Films with (110) faces: surface energy, mean nearest-neighbour distance and work function

This table collects calculated surface energy, mean nearest-neighbour distance and work function for 13 films with (110) faces, obtained with PBEsol in the unnamed code.

```
crystal          crystal structure    film  surface energy (J/m²)  mean nearest-neighbour distance (Å)  work function (eV)
IrO2(110)                 I4_1/amd   6.8 Å                  1.724                                1.923               5.805
V3GeN(110)                    Cmcm   5.7 Å                  2.536                                1.999               3.944
CoSi2(110)                fluorite   7.5 Å                  1.996                                2.286               5.026
InN(110)                 rock salt  21.4 Å                  1.683                                2.287               4.499
CuSe(110)              zinc blende   5.7 Å                  0.579                                2.299               5.639
EuO(110)                 rock salt   5.3 Å                  1.342                                2.411               2.291
GeSe2(110)                    Pa-3   7.2 Å                  0.267                                2.433               4.807
Zn2NiPt(110)                  Pmmm   8.6 Å                  1.602                                2.512               4.977
Pt5Rh(110)                  P4/mmm   3.9 Å                  2.327                                2.658               5.787
Hf2InPt2Sb(110)              I-42d   8.9 Å                  1.883                                2.670               4.273
Pt(110)                        fcc   9.7 Å                  2.290                                2.674               5.309
TiTa4Mo5(110)               P4/mmm   6.8 Å                  2.926                                2.718               4.755
InAu3Sb2(110)               I4/mmm   8.4 Å                  0.453                                2.757               4.408
```

The surface energy of TiTa4Mo5(110), 2.926 J/m², is the highest value in the table, and that of GeSe2(110), 0.267 J/m², is the lowest. No clear connection between the surface energy and the work function can be seen in this table.